Listed below are 18 crystals of three elements with their density of states near the Fermi level and Fermi velocity, as calculated with BLYP in Quantum ESPRESSO. Before these calculations, all structures had been relaxed using PBEsol. The mean atomic mass was not a calculated result. It followed directly from the chemical formula.

```
crystal  structure  mean atomic mass (u)  DOS within 0.2 eV of the Fermi level (states/eV per atom)  mean Fermi velocity (×10⁵ m/s)
Ti2NO         R-3m                 31.43                                                      0.411                             5.2
Al2CoNi     P4/mmm                 42.90                                                      0.573                             4.3
Nb2CN         R-3m                 52.96                                                      0.315                             7.1
ZrNbN2      P4/mmm                 53.04                                                      0.456                             8.0
CoRuSi2     P4/mmm                 54.04                                                      0.424                             4.2
SrAlGa       P-6m2                 61.44                                                      0.513                             4.6
SrAlGe       P-6m2                 62.41                                                      0.410                             5.8
HfTiN2      P4/mmm                 63.59                                                      0.415                             7.2
NiHgO2        R-3m                 72.82                                                      0.524                             2.9
MnGa2Ru     P4/mmm                 73.86                                                      0.550                             3.9
ZrHfN2      P4/mmm                 74.43                                                      0.305                            10.3
CoPtSi2     P4/mmm                 77.55                                                      0.596                             5.3
SrAlSn       P-6m2                 77.77                                                      0.390                             6.4
InAuO2        R-3m                 85.95                                                      0.165                             1.9
MnGa2Ir     P4/mmm                 96.65                                                      0.388                             5.6
HfWN2        P-3m1                 97.59                                                      0.217                             4.3
TlAuP2         R3m                115.82                                                      0.614                             5.8
TaWAs2        Pmm2                128.66                                                      0.410                             4.4
```

Of the crystals listed, ZrHfN2 had the highest Fermi velocity, 10.3 ×10⁵ m/s, and InAuO2 had the lowest Fermi velocity, 1.9 ×10⁵ m/s. The density of states near the Fermi level of a crystal here gave no useful indication of its Fermi velocity.